For 10 crystals that contain sulfur, minimum optical phonon frequency, transverse speed of sound, shear modulus and Poisson's ratio were computed. The method was PBEsol, and the program was VASP 6.6.1. The table shows the results.

<table>
<tr><th>crystal</th><th>min. optical phonon at Γ (cm⁻¹)</th><th>transverse speed of sound (km/s)</th><th>shear modulus (GPa)</th><th>Poisson's ratio</th></tr>
<tr><td>ZrTiS2 (P4mm)</td><td>46.0</td><td>3.29</td><td>56.61</td><td>0.30</td></tr>
<tr><td>Ga2CuPS2 (I-4m2)</td><td>76.9</td><td>3.08</td><td>41.24</td><td>0.29</td></tr>
<tr><td>GaCuS2 (P4/mmm)</td><td>66.6</td><td>3.02</td><td>48.96</td><td>0.30</td></tr>
<tr><td>SrS2 (I4/mcm)</td><td>51.1</td><td>2.92</td><td>31.05</td><td>0.26</td></tr>
<tr><td>SiS2 (Cc)</td><td>54.8</td><td>2.75</td><td>16.83</td><td>0.23</td></tr>
<tr><td>GaInCdS4 (P222)</td><td>56.7</td><td>2.15</td><td>19.71</td><td>0.30</td></tr>
<tr><td>Sn4TeSe2S (Pmmm)</td><td>-87.0</td><td>2.01</td><td>24.97</td><td>0.30</td></tr>
<tr><td>HgPbS2 (P4/mmm)</td><td>31.3</td><td>1.72</td><td>25.11</td><td>0.33</td></tr>
<tr><td>Cd2TeS (P-4m2)</td><td>39.3</td><td>1.65</td><td>14.87</td><td>0.36</td></tr>
<tr><td>CdHg2Te2S (P3m1)</td><td>18.0</td><td>1.39</td><td>13.68</td><td>0.36</td></tr>
</table>

Sorted by minimum optical phonon frequency, the crystals show a mostly rising transverse speed of sound. A crystal with a higher minimum optical phonon frequency usually has a higher transverse speed of sound. Compare GaInCdS4 and ZrTiS2. For GaInCdS4, the minimum optical phonon frequency is 56.7 cm⁻¹, for ZrTiS2 it is 46.0 cm⁻¹. So the minimum optical phonon frequency of GaInCdS4 is higher. But the transverse speed of sound of GaInCdS4, 2.15 km/s, is lower than that of ZrTiS2, 3.29 km/s. Cd2TeS and Sn4TeSe2S likewise do not follow the tendency. For Cd2TeS, the minimum optical phonon frequency is 39.3 cm⁻¹. For Sn4TeSe2S, it is -87.0 cm⁻¹. The transverse speed of sound is 1.65 km/s for Cd2TeS and 2.01 km/s for Sn4TeSe2S. So Cd2TeS has the higher minimum optical phonon frequency, but its transverse speed of sound is lower.

Negative entries in the phonon table are imaginary frequencies. They mean the structure cannot remain stable in the form used here.